# Calculated phonon-limited resistivity at 300 K, Drude plasma energy and density for crystals of three elements

Below are 8 crystals of three elements with their phonon-limited resistivity at 300 K, Drude plasma energy and density. All values were calculated in the unnamed code at the r2SCAN level.

```
crystal,structure,resistivity from phonons at 300 K (μΩ cm),Drude plasma energy (eV),density (g/cm³)
Al2CoIr,Heusler,4.45,4.1,10.155
Hf3C2N,P-3m1,10.23,5.5,12.987
NiPdGe,P4/nmm,11.72,3.4,9.752
Hf2AlC,R-3m,17.31,4.3,9.949
AlGa2Co2,P-3m1,17.98,4.9,7.093
CuSnSb,Pmn2_1,18.57,6.0,7.402
Nb2GaC,R-3m,33.34,5.0,7.606
Ga4CuIr,I422,38.22,5.8,9.621
```

Most crystals with a higher phonon-limited resistivity at 300 K have a lower density, but the trend is not strict. Ga4CuIr goes against this: its phonon-limited resistivity at 300 K is higher than that of AlGa2Co2 (38.22 μΩ cm against 17.98 μΩ cm), yet its density of 9.621 g/cm³ is higher than the 7.093 g/cm³ of AlGa2Co2. Averaged over the 3 crystals that contain gallium, the phonon-limited resistivity at 300 K is 29.85 μΩ cm. The remaining crystals average 12.46 μΩ cm.